Crystals that contain oxygen, with calculated elastic constant C11, density and Debye temperature

This entry gives elastic constant C11, density and Debye temperature for 10 crystals that contain oxygen. The values come from PBEsol calculations in the unnamed code.

<table>
<tr><th>crystal</th><th>C11 (GPa)</th><th>density (g/cm³)</th><th>elastic Debye temperature (K)</th></tr>
<tr><td>YTaSi2O8 (I-4m2)</td><td>404.8</td><td>5.7</td><td>620.8</td></tr>
<tr><td>CaSiO3 (cubic perovskite)</td><td>378.2</td><td>4.2</td><td>977.2</td></tr>
<tr><td>Sc2AlGaO6 (R3)</td><td>357.9</td><td>4.5</td><td>696.9</td></tr>
<tr><td>LaTaGe2O8 (I-4m2)</td><td>319.3</td><td>6.5</td><td>455.3</td></tr>
<tr><td>CaFeO2 (P4/mmm)</td><td>314.1</td><td>4.7</td><td>627.0</td></tr>
<tr><td>MgZnSn2O6 (R3)</td><td>289.2</td><td>6.2</td><td>475.4</td></tr>
<tr><td>YScCO (P6_3mc)</td><td>231.1</td><td>4.5</td><td>514.1</td></tr>
<tr><td>MgCdO2 (P-4m2)</td><td>165.6</td><td>5.1</td><td>333.5</td></tr>
<tr><td>MgSc3O (Pm-3m)</td><td>163.7</td><td>3.3</td><td>566.6</td></tr>
<tr><td>LaLuO3 (P-6m2)</td><td>144.7</td><td>6.1</td><td>313.8</td></tr>
</table>

There is a tendency here. Crystals with a higher Debye temperature usually have a higher elastic constant C11. An example that breaks the trend is MgSc3O, whose Debye temperature of 566.6 K is higher than the 455.3 K of LaTaGe2O8, but whose elastic constant C11 of 163.7 GPa is lower than the 319.3 GPa of LaTaGe2O8. A further case runs against the trend. Sc2AlGaO6 has a higher Debye temperature than YTaSi2O8 (696.9 K and 620.8 K). Even so, the elastic constant C11 of Sc2AlGaO6 is lower than that of YTaSi2O8 (357.9 GPa and 404.8 GPa). The Debye temperature of CaSiO3 is 977.2 K, the highest here. The Debye temperature of LaLuO3 is 313.8 K, the lowest here.